# Sheets that contain sulfur and their layer spacing and interlayer binding energy

Listed here are 7 sheets that contain sulfur with their layer spacing and interlayer binding energy. All values were calculated with rev-vdW-DF2 in VASP.

| crystal | form | layer spacing (Å) | binding energy of the two layers (J/m²) |
|---|---|---|---|
| Bi2S3 | turned 180°, S over Bi | 9.369 | 0.285 |
| MgSiS3 | turned 180°, S over S | 9.556 | 0.304 |
| NbS2 | turned 180°, S over S | 6.519 | 0.270 |
| TaS2 | turned 180°, S over S | 6.483 | 0.266 |
| WTeS | turned 180°, S over W | 6.634 | 0.386 |
| GaS | parallel, S over Ga | 7.738 | 0.255 |
| GaInS2 | parallel, S over a hollow | 8.004 | 0.253 |

For layer spacing, the extremes are MgSiS3 with 9.556 Å and TaS2 with 6.483 Å. Sorting the entries by layer spacing gives no recognizable pattern in the interlayer binding energy. NbS2 and WTeS have nearly the same layer spacing (6.519 Å and 6.634 Å) but clearly different values of interlayer binding energy (0.270 J/m² and 0.386 J/m²).